Table of mean nearest-neighbour distance and work function for films with (001) faces

The table below lists the mean nearest-neighbour distance and work function of 13 films with (001) faces, as calculated with PBEsol in VASP.

```
crystal,crystal structure,film,mean nearest-neighbour distance (Å),work function (eV)
ZrTi4N5(001),Immm,7.6 Å,2.014,3.04
Mo(001),bcc,4.7 Å,2.645,4.15
FeCo(001),–,"8 Å, Fe at the surface",2.370,4.98
CoPt(001),C2/m,8.8 Å,2.530,5.36
Mn2Co4Pd3(001),–,"12 Å, Mn at the surface",2.505,3.69
TiAl2(001),–,"12 Å, Al at the surface",2.712,4.34
GaN(001),rock salt,6.3 Å,2.089,4.70
Al2CuAu(001),P2_1/m,18.9 Å,2.493,4.56
MoSi2(001),I4/mmm,15.7 Å,2.556,4.50
Ti2NbWO8(001),Immm,10.2 Å,1.919,4.28
KPb2(001),–,"8 Å, Pb at the surface",3.197,4.36
InTe(001),rock salt,18.5 Å,3.050,4.36
ZrPtSi(001),Pnma,11.3 Å,2.553,3.92
```

- When the mean nearest-neighbour distance is compared with the work function across the table, no systematic trend emerges.
- The work functions range from 3.04 eV for ZrTi4N5(001) to 5.36 eV for CoPt(001).
- The work function hardly distinguishes TiAl2(001) from Ti2NbWO8(001), at 4.34 eV and 4.28 eV, whereas their mean nearest-neighbour distances differ markedly, 2.712 Å against 1.919 Å.